Using VASP with r2SCAN, the formation energy and mean nearest-neighbour distance were calculated for each of 12 crystals that contain strontium, and the table records the results.

```
crystal,structure,formation energy (eV/atom),mean nearest-neighbour distance (Å)
SrMg2,P6_3/mmc,-0.11,3.3459
Sr4Bi3Sb4P,I4mm,-0.60,2.9049
Sr2ICl3,P-6m2,-2.42,2.8813
SrHfSb2S2,P4mm,-1.15,2.7503
Sr3CaSi8,C222,-0.40,2.6002
SrBiAsS6,P312,-0.38,2.4697
BaSrHfSnO6,P2/m,-3.13,2.2132
SrZr2PbO6,I-42m,-3.19,2.2037
Sr2TiSnO6,P4/mmm,-2.98,2.1375
SrTi2PbO6,P4/mmm,-3.03,2.1211
Sr3HfMn2O9,P4/mmm,-2.95,2.0786
SrMgTi2O6,I4mm,-3.25,1.9393
```

The formation energy was highest for SrMg2 and lowest for SrMgTi2O6, with values of −0.11 eV/atom and −3.25 eV/atom. The table showed a tendency for the formation energy to be higher in crystals whose mean nearest-neighbour distance was larger. One exception was Sr2ICl3. Its mean nearest-neighbour distance of 2.8813 Å was larger than the 2.4697 Å of SrBiAsS6, but its formation energy of −2.42 eV/atom was lower than the −0.38 eV/atom of SrBiAsS6. With a mean nearest-neighbour distance of 2.9049 Å, Sr4Bi3Sb4P was close to Sr2ICl3 at 2.8813 Å. Their formation energies, however, were clearly apart, at −0.60 eV/atom and −2.42 eV/atom. Taking only the 6 crystals that contain oxygen, we obtained a mean formation energy of −3.09 eV/atom, compared with −0.84 eV/atom for all others. Whether all of these crystals can actually be made was not settled by the calculations, and some of them exist only on paper.